# Computed values for gold-doped crystals: density of states near the Fermi level, change in volume per atom, substitution energy and distance to the site's neighbours

The table summarizes HSE06 results from the unnamed code for the density of states near the Fermi level, change in volume per atom, substitution energy and distance to the site's neighbours of 14 gold-doped crystals.

| crystal | crystal structure | defect | DOS within 0.4 eV of the Fermi level (states/eV per atom) | change in volume (%) | substitution energy (eV) | mean distance to neighbours (Å) |
|---|---|---|---|---|---|---|
| CuSn | NiAs type | Au-doped, cell of 32 atoms | 0.251 | 1.41 | −0.282 | 2.76 |
| In | I4/mmm | Au-doped, cell of 32 atoms | 0.395 | −1.25 | −0.019 | 3.25 |
| InPd3 | I4/mmm | Au-doped, cell of 32 atoms | 0.268 | 0.57 | 0.223 | 2.86 |
| AgPt3 | Cu3Au type | Au-doped, cell of 32 atoms | 0.628 | 0.54 | 0.228 | 2.83 |
| Pt2Ge | P-62m | Au-doped, cell of 27 atoms | 0.124 | 0.57 | 0.632 | 2.86 |
| Ti2Pd | I4/mmm | Au-doped, cell of 27 atoms | 0.512 | 0.72 | 0.640 | 2.76 |
| Pt2Si | P31m | Au-doped, cell of 27 atoms | 0.100 | 0.67 | 0.825 | 2.82 |
| AlCuPt2 | P4/mmm | Au-doped, cell of 32 atoms | 0.168 | 1.48 | 0.845 | 2.76 |
| Ni2Ge | P6_3/mmc | Au-doped, cell of 36 atoms | 0.377 | 2.17 | 0.983 | 2.68 |
| AlPd | CsCl type | Au-doped, cell of 32 atoms | 0.278 | 0.72 | 1.336 | 2.69 |
| PtSn2 | fluorite | Au-doped, cell of 24 atoms | 0.309 | 1.51 | 1.556 | 2.87 |
| MoP2 | Cmc2_1 | Au-doped, cell of 36 atoms | 0.120 | 1.72 | 4.479 | 2.59 |
| HfN | rock salt | Au-doped, cell of 54 atoms | 0.219 | 0.84 | 5.946 | 2.43 |
| MoN | P6_3/mmc | Au-doped, cell of 32 atoms | 0.308 | 2.10 | 6.155 | 2.35 |

The substitution energy and the change in volume per atom tend to rise together, with a higher substitution energy generally accompanied by a larger change in volume per atom. Not every crystal follows this pattern. Compare Au-doped Pt2Ge and Au-doped CuSn, whose substitution energy values are 0.632 eV and −0.282 eV, respectively. Although the substitution energy of Au-doped Pt2Ge is higher, its change in volume per atom (0.57 %) is smaller than that of Au-doped CuSn (1.41 %). The change in volume per atom spans from −1.25 % for Au-doped In up to 2.17 % for Au-doped Ni2Ge.